Computed lattice parameter c and mean nearest-neighbour distance of crystals of the WC type that contain nitrogen

Listed: 10 crystals of the WC type that contain nitrogen, with their lattice parameter c and mean nearest-neighbour distance from MACE-MPA-0 calculations in MACE. No calculation is needed for the mean atomic mass, which follows from the formula.

| crystal | c (Å) | mean nearest-neighbour distance (Å) | mean atomic mass (u) |
|---|---|---|---|
| WN | 2.872 | 2.17 | 99 |
| TaN | 2.835 | 2.23 | 97 |
| HfN | 2.873 | 2.29 | 96 |
| InN | 2.962 | 2.37 | 64 |
| MoN | 2.863 | 2.17 | 55 |
| GaN | 2.688 | 2.17 | 42 |
| CrN | 2.581 | 2.01 | 33 |
| VN | 2.642 | 2.07 | 32 |
| ScN | 2.847 | 2.30 | 29 |
| AlN | 2.598 | 2.09 | 20 |

Range of the mean nearest-neighbour distance: from 2.01 Å for CrN to 2.37 Å for InN. The lattice parameter c tends to be larger where the mean nearest-neighbour distance is larger. TaN and WN go against this. TaN has the larger mean nearest-neighbour distance (2.23 Å against 2.17 Å), yet its lattice parameter c is smaller: 2.835 Å against 2.872 Å. In the series AlN 2.09 Å, GaN 2.17 Å, InN 2.37 Å, one element moves down its group, and the mean nearest-neighbour distance rises at each step.